**Results for crystals of space group C2/m that contain selenium: effective hole mass and mean nearest-neighbour distance**

Listed below are 11 crystals of space group C2/m that contain selenium with their effective hole mass and mean nearest-neighbour distance, as obtained from rev-vdW-DF2 calculations in VASP. No calculation is required for the mean atomic mass, which is fixed by the formula.

```
crystal    hole mass (mₑ)  mean atomic mass (u)  mean nearest-neighbour distance (Å)
As2Se3               0.26                    77                                2.549
WMoSe4               0.97                    99                                2.542
W2Se3S               0.88                   106                                2.481
W2TeSe3              1.06                   122                                2.576
WMoTeSe3             1.23                   107                                2.573
Sn2H2Se              0.28                    64                                2.135
Bi6Te7Se2            0.11                   154                                3.017
Ga2Se5               0.74                    76                                2.451
AlSe                 0.41                    53                                2.477
In2TeSe              0.22                   109                                2.785
ZrHf4Se10            0.28                   106                                2.674
```

The mean nearest-neighbour distance and the mean atomic mass largely increase together: the higher the mean atomic mass, the larger the mean nearest-neighbour distance in most cases. An exception to this tendency is W2Se3S: its mean atomic mass is higher than that of As2Se3 (106 u against 77 u), yet its mean nearest-neighbour distance is smaller (2.481 Å against 2.549 Å). At the upper end of the range of mean nearest-neighbour distance lies Bi6Te7Se2 with 3.017 Å. At the lower end lies Sn2H2Se with 2.135 Å.